**Computed band gap and volume per atom of selected crystals that contain nitrogen**

We calculated the band gap and volume per atom of 20 crystals that contain nitrogen with N12, using VASP. The results are collected in the table. The mean atomic mass in the table is not a result of the calculations. It follows directly from the formula.

| crystal | band gap (eV) | volume per atom (Å³) | mean atomic mass (u) |
|---|---|---|---|
| In6Sb3PN2 (Cm) | 0.0 | 26.1 | 92.8 |
| In6AsN5 (P31m) | 0.0 | 17.0 | 69.5 |
| CuBC4N4 (P-43m) | 3.5 | 15.5 | 17.8 |
| InN (zinc blende) | 0.0 | 15.4 | 64.4 |
| AlIn3N4 (P-43m) | 0.7 | 13.9 | 53.4 |
| Ga6AsN5 (P31m) | 1.2 | 12.7 | 46.9 |
| InAlN2 (P-4m2) | 1.3 | 12.5 | 42.5 |
| Al3InN4 (P-43m) | 2.7 | 11.3 | 31.5 |
| Mg2PN3 (Cmc2_1) | 4.0 | 10.5 | 20.3 |
| ZrVMoN3 (Imm2) | 0.0 | 10.3 | 46.7 |
| AlN (zinc blende) | 3.2 | 10.1 | 20.5 |
| AlN (R3m) | 3.8 | 10.1 | 20.5 |
| AlN (wurtzite) | 4.5 | 10.1 | 20.5 |
| TaMo3N4 (P-3m1) | 0.0 | 9.9 | 65.6 |
| WMo3N4 (P-3m1) | 0.0 | 9.8 | 66.0 |
| TiMo3N4 (P-3m1) | 0.0 | 9.6 | 49.0 |
| VMo3N4 (P-3m1) | 0.0 | 9.4 | 49.4 |
| PtN2 (Pa-3) | 1.5 | 9.2 | 74.4 |
| GeN2 (Pa-3) | 2.7 | 8.4 | 33.5 |
| AlN (NiAs type) | 5.0 | 8.2 | 20.5 |

If one sorts the crystals by mean atomic mass, the band gap mostly moves the other way: a higher mean atomic mass tends to come with a smaller band gap. One exception is PtN2. Its mean atomic mass is higher than that of ZrVMoN3 (74.4 u against 46.7 u), and still its band gap, at 1.5 eV, is larger than that of ZrVMoN3, at 0.0 eV. The 5 crystals that contain molybdenum have a mean band gap of 0.0 eV. For the others, the mean is 2.3 eV.